Crystals of three elements and their calculated band gap and bulk modulus

The table lists the band gap and bulk modulus of 10 crystals of three elements, calculated with HSE06+D3 in VASP.

```
crystal	band gap (eV)	bulk modulus (GPa)
ScSiS3 (P-31m)	2.0	27.49
ScSiSe3 (P-31m)	2.0	24.44
AsNF2 (Cmc2_1)	5.0	15.26
ZrSeS (P2/m)	1.2	28.33
Al2TeSe (P3m1)	1.8	21.17
ScSiTe3 (P-31m)	1.2	20.00
TeCO (R3m)	4.0	3.99
SeCO (R3m)	5.3	4.38
Al2SeS (Cm)	2.3	18.83
CSO (R3m)	6.2	4.97
```

Across the table, bulk modulus and band gap tend to run in opposite directions: crystals with a higher bulk modulus mostly have a smaller band gap. ScSiS3 and ScSiTe3 depart from this tendency. ScSiS3 has the higher bulk modulus (27.49 GPa against 20.00 GPa), yet its band gap (2.0 eV) is larger than that of ScSiTe3 (1.2 eV).